Effective hole mass and volume per atom calculated for crystals of space group Imm2 that contain germanium

The following table gives the effective hole mass and volume per atom of 11 crystals of space group Imm2 that contain germanium, as calculated in the unnamed plane-wave code with r2SCAN.

```
crystal         hole mass (mₑ)  volume per atom (Å³)
Zr3Mn3Ir3SiGe2            0.34                14.670
SiGeSnPbO8                1.47                10.685
Cu2GeTeS2                 0.24                20.863
ZrSiGeSnO8                1.59                10.517
SiGe2SnO8                 1.41                 9.581
TiSiGeSnO8                1.55                 9.873
Si2GeSnO8                 1.35                 9.244
HfSiGeSnO8                1.56                10.403
Ag2GeTeS2                 0.19                25.280
Zr3Mn3Ir3Si2Ge            0.37                14.489
SiGe5                     0.09                22.305
```

At the upper end of the effective hole mass values is ZrSiGeSnO8, with 1.59 mₑ. At the lower end is SiGe5, with 0.09 mₑ. In most cases, a larger effective hole mass goes together with a smaller volume per atom.

One exception: ZrSiGeSnO8 has a larger effective hole mass than Si2GeSnO8 (1.59 mₑ against 1.35 mₑ), while the volume per atom of ZrSiGeSnO8 is larger (10.517 Å³ against 9.244 Å³). Moving one element down its group does not change the effective hole mass in one direction here: TiSiGeSnO8 1.55 mₑ, ZrSiGeSnO8 1.59 mₑ, HfSiGeSnO8 1.56 mₑ.

The calculations do not establish that every crystal here can be made, and a few exist only on paper.